Results for minimum optical phonon frequency, electronic permittivity and minimum direct gap of crystals of space group Cmmm

The table lists the minimum optical phonon frequency, electronic permittivity and minimum direct gap of 17 crystals of space group Cmmm, as calculated with PBEsol in VASP.

| crystal | min. optical phonon at Γ (cm⁻¹) | electronic relative permittivity | minimum direct gap (eV) |
|---|---|---|---|
| K2Ca2BrCl5 | -49.57 | 2.671 | 4.5 |
| Si3GeO8 | 200.38 | 3.670 | 3.9 |
| BaSrHf2O6 | 20.03 | 4.586 | 3.7 |
| Ca3CdO4 | 108.12 | 4.290 | 2.8 |
| Ta2O5 | 10.12 | 5.507 | 2.7 |
| HfSnO4 | 118.76 | 4.523 | 2.3 |
| SiGe3O8 | 167.51 | 4.130 | 2.2 |
| HfTiO4 | -157.52 | 6.222 | 2.2 |
| Mg7ZnS8 | 82.79 | 5.912 | 2.0 |
| Hf2GeSnO8 | 81.85 | 4.609 | 1.9 |
| InAlN2 | -127.84 | 7.373 | 1.8 |
| ZrGe2SnO8 | 86.98 | 4.732 | 1.8 |
| SnTeO4 | -54.21 | 7.032 | 1.7 |
| TaBiO4 | -89.36 | 6.902 | 1.7 |
| NbGaO4 | 44.98 | 5.660 | 1.6 |
| Ti3SiO8 | -149.51 | 6.974 | 1.5 |
| NbBiO4 | -172.15 | 7.918 | 1.3 |

- A tendency is seen for the electronic permittivity to fall as the minimum direct gap rises: a larger minimum direct gap mostly goes with a lower electronic permittivity.
- An exception is found in HfTiO4 and ZrGe2SnO8: the minimum direct gap of HfTiO4 is larger (2.2 eV against 1.8 eV), yet its electronic permittivity is higher (6.222 against 4.732).
- The smallest minimum direct gap was calculated for NbBiO4 and the largest for K2Ca2BrCl5, with values of 1.3 eV and 4.5 eV respectively.

Where a phonon frequency in the table is negative, it is imaginary, and the structure is thereby shown not to be stable in this form.